For 7 crystals of space group P3m1, the estimated Vickers hardness and elastic constant C33 were calculated with PBEsol using the unnamed plane-wave code, and the results are given below.

| crystal | estimated Vickers hardness (GPa) | C33 (GPa) |
|---|---|---|
| Al2GaSbAs2 | 5.3 | 127.42 |
| Si7Sn5 | 5.0 | 130.10 |
| AlGa5As5P | 6.5 | 159.34 |
| Al3Ga2InP6 | 6.5 | 171.74 |
| Al2GaB3As6 | 8.6 | 243.92 |
| Si4GeC | 7.7 | 248.22 |
| AlIn5N6 | 8.7 | 252.88 |

Crystals with a higher estimated Vickers hardness mostly had a higher elastic constant C33 as well. Against this tendency, the elastic constant C33 of Al2GaSbAs2 (127.42 GPa) was lower than that of Si7Sn5 (130.10 GPa), even though its estimated Vickers hardness was higher (5.3 GPa against 5.0 GPa). At 252.88 GPa, AlIn5N6 showed the highest elastic constant C33 of the table. Al2GaSbAs2 showed the lowest elastic constant C33, at 127.42 GPa.